### Computed values of band gap, mean nearest-neighbour distance and surface energy: films with (11-20) faces

Values of band gap, mean nearest-neighbour distance and surface energy are given for 11 films with (11-20) faces. All were calculated with PBEsol in GPAW.

```
crystal          crystal structure    film  band gap (eV)  mean nearest-neighbour distance (Å)  surface energy (J/m²)
Cs2BrCl(11-20)                R-3m   7.5 Å            3.8                               3.4301                   0.20
Bi(11-20)                     R-3m   4.5 Å            0.0                               3.0224                   0.33
Zr(11-20)                      hcp   4.8 Å            0.0                               3.0009                   1.82
CdTe(11-20)               wurtzite  13.8 Å            1.4                               2.7665                   0.24
Ag3Pd(11-20)                 P-6m2   4.2 Å            0.0                               2.7264                   1.38
ZnCdTe2(11-20)                P3m1   6.6 Å            1.9                               2.6300                   0.26
GeSnTeS(11-20)                 R3m   4.1 Å            1.0                               2.5587                   0.24
SiGe2Pb(11-20)                 R3m   6.2 Å            0.0                               2.5288                   0.65
AlTlSeS(11-20)                 R3m   7.3 Å            1.1                               2.5189                   0.22
AlAs(11-20)               wurtzite  12.1 Å            1.5                               2.4373                   0.74
B3BiSbAs(11-20)               P3m1   3.7 Å            0.9                               2.0935                   0.88
```

A larger band gap mostly goes with a lower surface energy in this set. The tendency does not hold in every case. Compare ZnCdTe2(11-20) and AlTlSeS(11-20): the former has the larger band gap (1.9 eV against 1.1 eV), but its surface energy is higher (0.26 J/m² against 0.22 J/m²). Mean surface energy: 0.25 J/m² for the 3 crystals that contain tellurium, 0.78 J/m² for the rest.